## The mean nearest-neighbour distance, density of states near the Fermi level, work function and surface energy of films that contain silicon from calculation

Using the unnamed code, I obtained the mean nearest-neighbour distance, density of states near the Fermi level, work function and surface energy of 11 films that contain silicon at the PBEsol level. These calculated values are listed in the table.

```json
[
  {"crystal": "Zr2SiGe(010)", "crystal structure": "Pmn2_1", "film": "14.0 Å", "mean nearest-neighbour distance (Å)": 2.609, "DOS within 0.2 eV of the Fermi level (states/eV per atom)": 0.5, "work function (eV)": 2.746, "surface energy (J/m²)": 2.29},
  {"crystal": "TaSi2(001)", "crystal structure": "I4/mmm", "film": "16.3 Å", "mean nearest-neighbour distance (Å)": 2.595, "DOS within 0.2 eV of the Fermi level (states/eV per atom)": 0.3, "work function (eV)": 4.197, "surface energy (J/m²)": 2.12},
  {"crystal": "MgSi(010)", "crystal structure": "P-1", "film": "5.8 Å", "mean nearest-neighbour distance (Å)": 2.555, "DOS within 0.2 eV of the Fermi level (states/eV per atom)": 0.3, "work function (eV)": 3.287, "surface energy (J/m²)": 0.79},
  {"crystal": "TiSiGe(100)", "crystal structure": "C2/c", "film": "10.6 Å", "mean nearest-neighbour distance (Å)": 2.547, "DOS within 0.2 eV of the Fermi level (states/eV per atom)": 0.5, "work function (eV)": 4.295, "surface energy (J/m²)": 1.83},
  {"crystal": "LaRhSi3(100)", "crystal structure": "I4mm", "film": "6.4 Å", "mean nearest-neighbour distance (Å)": 2.511, "DOS within 0.2 eV of the Fermi level (states/eV per atom)": 0.4, "work function (eV)": 3.965, "surface energy (J/m²)": 1.37},
  {"crystal": "VSi2(11-20)", "crystal structure": "P6_222", "film": "5.3 Å", "mean nearest-neighbour distance (Å)": 2.446, "DOS within 0.2 eV of the Fermi level (states/eV per atom)": 0.8, "work function (eV)": 4.380, "surface energy (J/m²)": 2.50},
  {"crystal": "Fe2Si(11-20)", "crystal structure": "P-3m1", "film": "3.9 Å", "mean nearest-neighbour distance (Å)": 2.391, "DOS within 0.2 eV of the Fermi level (states/eV per atom)": 0.9, "work function (eV)": 4.801, "surface energy (J/m²)": 2.34},
  {"crystal": "CaZrCo4Si4(010)", "crystal structure": "C2/m", "film": "7.6 Å", "mean nearest-neighbour distance (Å)": 2.337, "DOS within 0.2 eV of the Fermi level (states/eV per atom)": 0.7, "work function (eV)": 4.328, "surface energy (J/m²)": 2.37},
  {"crystal": "VCoSi(010)", "crystal structure": "Pnma", "film": "8.8 Å", "mean nearest-neighbour distance (Å)": 2.275, "DOS within 0.2 eV of the Fermi level (states/eV per atom)": 1.2, "work function (eV)": 4.794, "surface energy (J/m²)": 3.33},
  {"crystal": "Si4GeC(11-20)", "crystal structure": "P3m1", "film": "5.4 Å", "mean nearest-neighbour distance (Å)": 2.118, "DOS within 0.2 eV of the Fermi level (states/eV per atom)": 0.2, "work function (eV)": 4.638, "surface energy (J/m²)": 0.81},
  {"crystal": "Si3C(11-20)", "crystal structure": "R3m", "film": "6.6 Å", "mean nearest-neighbour distance (Å)": 1.982, "DOS within 0.2 eV of the Fermi level (states/eV per atom)": 0.3, "work function (eV)": 4.814, "surface energy (J/m²)": 1.13}
]
```

I observe a general tendency for the density of states near the Fermi level to be higher in crystals whose surface energy is higher, with some exceptions. The trend breaks down for TaSi2(001) relative to LaRhSi3(100). Its surface energy is higher, at 2.12 J/m² against 1.37 J/m², but its density of states near the Fermi level is lower, at 0.3 states/eV per atom against 0.4 states/eV per atom. The surface energy ranges from 0.79 J/m² for MgSi(010) to 3.33 J/m² for VCoSi(010).